Listed are 15 crystals of space group P-4m2 together with their density of states near the Fermi level and maximum atomic spin moment. The numbers come from calculations with PBE, run in Quantum ESPRESSO 7.5.

```json
[
  {"crystal": "La2CuRuSb4", "DOS within 0.2 eV of the Fermi level (states/eV per atom)": 0.7, "max. spin moment of an atom (μB)": 0.2},
  {"crystal": "RbAlCuN2", "DOS within 0.2 eV of the Fermi level (states/eV per atom)": 0.5, "max. spin moment of an atom (μB)": 0.3},
  {"crystal": "TiNbO4", "DOS within 0.2 eV of the Fermi level (states/eV per atom)": 0.6, "max. spin moment of an atom (μB)": 0.4},
  {"crystal": "V3C2F", "DOS within 0.2 eV of the Fermi level (states/eV per atom)": 0.8, "max. spin moment of an atom (μB)": 0.5},
  {"crystal": "Hf2CoPt3Si4", "DOS within 0.2 eV of the Fermi level (states/eV per atom)": 0.6, "max. spin moment of an atom (μB)": 0.6},
  {"crystal": "TiAlAs2", "DOS within 0.2 eV of the Fermi level (states/eV per atom)": 0.8, "max. spin moment of an atom (μB)": 0.7},
  {"crystal": "TiAlSb2", "DOS within 0.2 eV of the Fermi level (states/eV per atom)": 0.9, "max. spin moment of an atom (μB)": 0.8},
  {"crystal": "Sc3V3Tl2C2", "DOS within 0.2 eV of the Fermi level (states/eV per atom)": 0.6, "max. spin moment of an atom (μB)": 0.9},
  {"crystal": "V3Ga2Fe3C2", "DOS within 0.2 eV of the Fermi level (states/eV per atom)": 0.9, "max. spin moment of an atom (μB)": 1.7},
  {"crystal": "Mn2Co3Ni3", "DOS within 0.2 eV of the Fermi level (states/eV per atom)": 1.4, "max. spin moment of an atom (μB)": 2.9},
  {"crystal": "MnCo4Ni3", "DOS within 0.2 eV of the Fermi level (states/eV per atom)": 1.0, "max. spin moment of an atom (μB)": 3.0},
  {"crystal": "Mn2Co3Pt3", "DOS within 0.2 eV of the Fermi level (states/eV per atom)": 1.3, "max. spin moment of an atom (μB)": 3.4},
  {"crystal": "MnCoNi3Pt3", "DOS within 0.2 eV of the Fermi level (states/eV per atom)": 1.0, "max. spin moment of an atom (μB)": 3.6},
  {"crystal": "Mn2Co3Pd3", "DOS within 0.2 eV of the Fermi level (states/eV per atom)": 1.1, "max. spin moment of an atom (μB)": 3.7},
  {"crystal": "Mn2Ni3Pd3", "DOS within 0.2 eV of the Fermi level (states/eV per atom)": 0.9, "max. spin moment of an atom (μB)": 3.7}
]
```

The density of states near the Fermi level spans a range from 0.5 states/eV per atom for RbAlCuN2 up to 1.4 states/eV per atom for Mn2Co3Ni3, which mark the lowest and highest values in the set. By and large, the maximum atomic spin moment and the density of states near the Fermi level rise together here: where the maximum atomic spin moment is larger, the density of states near the Fermi level is usually higher too. Mn2Ni3Pd3 runs against this trend. Its maximum atomic spin moment is larger than that of Mn2Co3Ni3 (3.7 μB against 2.9 μB), yet its density of states near the Fermi level is lower (0.9 states/eV per atom against 1.4 states/eV per atom). A further case is Sc3V3Tl2C2 compared with V3C2F: Sc3V3Tl2C2 has a larger maximum atomic spin moment, 0.9 μB against 0.5 μB, but a density of states near the Fermi level that is lower, 0.6 states/eV per atom against 0.8 states/eV per atom. The series Mn2Co3Ni3 1.4 states/eV per atom, Mn2Co3Pd3 1.1 states/eV per atom, Mn2Co3Pt3 1.3 states/eV per atom replaces one element by the next one down its group each time. The density of states near the Fermi level does not change in one direction throughout. The 6 crystals that contain manganese have a mean density of states near the Fermi level of 1.1 states/eV per atom. The others average 0.7 states/eV per atom.